Table of density and mean nearest-neighbour distance for crystals that contain iron

We calculate the density and mean nearest-neighbour distance of 15 crystals that contain iron with CHGNet 0.3.0 in the chgnet package, and the table below gives the results. The column of mean atomic masses needs no calculation, since the formula fixes it.

```
crystal,density (g/cm³),mean nearest-neighbour distance (Å),mean atomic mass (u)
La2GaFeO6 (R-3),6.723,2.0867,49.9
FeAl2O4 (spinel),4.114,1.9511,24.8
ZnFeSeS (Cm),4.459,2.3843,58.1
In2FeF4 (I4/mmm),4.963,2.2025,51.6
MnFe2Si (R-3m),7.417,2.4187,48.7
Li2MnFeAs2O8 (Pmc2_1),4.003,1.8444,28.7
FeBO3 (R-3c),4.093,1.5214,22.9
Fe3CoNi2 (Pmmm),8.468,2.4976,57.3
FeNi2S4 (spinel),4.856,2.1671,43.1
FeCuPt2 (Pmmm),15.131,2.6637,127.4
Fe2Ni5Pt (Cmmm),10.743,2.4995,75.0
NaFeO2 (R-3m),4.186,2.1582,27.7
CeFeSi (P4/nmm),6.887,2.5195,74.7
FeCo2Si (Heusler),7.524,2.4365,50.4
BaSrFeBiO6 (F-43m),6.788,2.2168,58.6
```

The mean nearest-neighbour distance ranges from 1.5214 Å for FeBO3 to 2.6637 Å for FeCuPt2. The density tends to rise with the mean nearest-neighbour distance: where the mean nearest-neighbour distance is larger, the density is mostly higher too. ZnFeSeS and La2GaFeO6 go against this tendency. The mean nearest-neighbour distance of ZnFeSeS is larger (2.3843 Å against 2.0867 Å), yet its density is lower (4.459 g/cm³ against 6.723 g/cm³).